Surface energy and work function of films that contain aluminium

This entry lists 10 films that contain aluminium together with their surface energy and work function, which I obtained from PBEsol calculations in VASP.

| crystal | crystal structure | film | surface energy (J/m²) | work function (eV) |
|---|---|---|---|---|
| Nb2Al(11-20) | P6_3/mmc | 7.0 Å | 2.23 | 4.6 |
| MnAlGe(100) | P4/nmm | 3.9 Å | 1.64 | 4.5 |
| LaAl3Cu(100) | I4mm | 4.3 Å | 1.43 | 4.0 |
| TaAlGa2(100) | I-4m2 | 7.6 Å | 1.93 | 4.5 |
| Al4Co2NiPt(110) | P4/mmm | 8.0 Å | 2.04 | 5.0 |
| Al2CoPt(010) | Pmc2_1 | 5.2 Å | 1.85 | 4.3 |
| Ti2Al2CN(010) | Imm2 | 8.3 Å | 1.30 | 3.8 |
| AlPt(110) | CsCl type | 6.5 Å | 1.21 | 4.8 |
| TiNbAl6(010) | C2/m | 3.8 Å | 2.06 | 4.3 |
| Al3CoNi2(10-10) | P-3m1 | 3.5 Å | 2.30 | 4.3 |

Knowing the work function of a crystal in this table tells me little about its surface energy. Mean surface energy: 2.06 J/m² over the 3 crystals that contain cobalt, 1.69 J/m² over the rest.